For 10 crystals that contain copper, the table gives the effective hole mass and minimum direct gap. The values come from calculations with HSE06, carried out in VASP.

| crystal | hole mass (mₑ) | minimum direct gap (eV) |
|---|---|---|
| Ga2Cu2TeS3 (C2) | 0.40 | 1.837 |
| Mg2AlCuTe4 (I-42m) | 0.57 | 2.518 |
| GaCuO2 (R-3m) | 2.31 | 3.833 |
| CuBSe2 (I-42d) | 0.39 | 2.413 |
| TaCuAg2Te4 (P-42m) | 0.63 | 2.302 |
| AlCd2CuTe4 (I-42m) | 0.28 | 1.787 |
| Mg2ScCuS4 (I-42m) | 1.63 | 3.460 |
| GaCd2CuS4 (I-42m) | 0.78 | 1.923 |
| Al2CuAgTe4 (I-42m) | 0.30 | 1.468 |
| GaCuTe2 (I-42d) | 0.23 | 1.322 |

The minimum direct gap is largest for GaCuO2 (3.833 eV). It is smallest for GaCuTe2 (1.322 eV). As a rule, a larger effective hole mass goes with a larger minimum direct gap, though the rule need not hold for every pair. One exception is GaCd2CuS4. Its effective hole mass of 0.78 mₑ exceeds the 0.57 mₑ of Mg2AlCuTe4, but its minimum direct gap (1.923 eV) is smaller than that of Mg2AlCuTe4 (2.518 eV). The 6 crystals that contain tellurium have a mean minimum direct gap of 1.872 eV. The others average 2.907 eV.